This table gives the elastic constant C33, Debye temperature, Poisson's ratio and formation energy of 8 crystals of four elements. The values come from PET-OMat-S calculations run in UPET 0.3.1.

```
crystal      structure  C33 (GPa)  elastic Debye temperature (K)  Poisson's ratio  formation energy (eV/atom)
Hf3VWC5            R3m     475.05                          564.1           0.2231                       -0.66
Zr8Al4CN3        P-3m1     219.86                          497.9           0.2297                       -1.02
YTa3Mn3Ge6        P6mm     272.90                          375.8           0.2372                       -0.28
AlGa6Sb4As3        R3m     104.02                          269.2           0.2466                       -0.20
In4As2PN           R3m     117.69                          251.3           0.3024                       -0.02
CrCuAsI            R3m      70.65                          206.0           0.3447                        0.09
HfTiCoSi2        I-4m2     260.84                          349.8           0.3575                       -0.59
Co5Ni3SiGe3       P3m1     159.67                          288.2           0.4088                       -0.22
```

The formation energy mostly falls as the Debye temperature rises. Crystals with a higher Debye temperature usually show a lower formation energy. Against the trend, the formation energy of Hf3VWC5 is higher than that of Zr8Al4CN3, at -0.66 eV/atom against -1.02 eV/atom. This holds although the Debye temperature of Hf3VWC5 is higher, at 564.1 K against 497.9 K. The mean formation energy is -0.04 eV/atom for the 3 crystals that contain arsenic. It is -0.55 eV/atom for the remaining crystals. Among these crystals, the formation energy is highest for CrCuAsI (0.09 eV/atom). It is lowest for Zr8Al4CN3 (-1.02 eV/atom).